Films that contain tungsten: calculated density of states near the Fermi level and work function

Calculations with LDA in SIESTA yielded the density of states near the Fermi level and work function of 13 films that contain tungsten, which are listed below. These calculations were performed on structures relaxed earlier with r2SCAN.

| crystal | crystal structure | film | DOS within 0.2 eV of the Fermi level (states/eV per atom) | work function (eV) |
|---|---|---|---|---|
| WGe2(101) | I4/mmm | 9.2 Å | 0.42 | 4.9 |
| IrW(100) | Pmma | 8.9 Å | 0.80 | 4.9 |
| AlWO4(010) | P2_1/c | 9.0 Å | 0.42 | 4.9 |
| NbWO4(100) | Cmmm | 10.5 Å | 0.46 | 4.8 |
| VWGe4(110) | C2/m | 6.1 Å | 0.55 | 4.8 |
| VW3(010) | Cmmm | 11.1 Å | 0.78 | 4.7 |
| TiW3(100) | C2/m | 8.9 Å | 1.00 | 4.6 |
| Ti2TaW3(11-20) | P3m1 | 6.7 Å | 1.29 | 4.5 |
| TiWSi2(100) | Pmn2_1 | 6.0 Å | 0.68 | 4.5 |
| TaW2Mo2(100) | C2/m | 6.5 Å | 0.95 | 4.1 |
| Ta4W(100) | I4/m | 3.6 Å | 1.25 | 3.9 |
| HfWO4(010) | Cmmm | 6.9 Å | 0.67 | 3.7 |
| Nb2W(001) | I4/mmm | 9.7 Å | 1.35 | 3.4 |

The mean density of states near the Fermi level is 1.16 states/eV per atom for the 3 crystals that contain tantalum and 0.71 states/eV per atom for the rest of the set. In general, a higher density of states near the Fermi level is accompanied by a smaller work function. One departure from the trend involves TiW3(100) and HfWO4(010): TiW3(100) has the higher density of states near the Fermi level of the two (1.00 states/eV per atom versus 0.67 states/eV per atom) but the larger work function (4.6 eV versus 3.7 eV).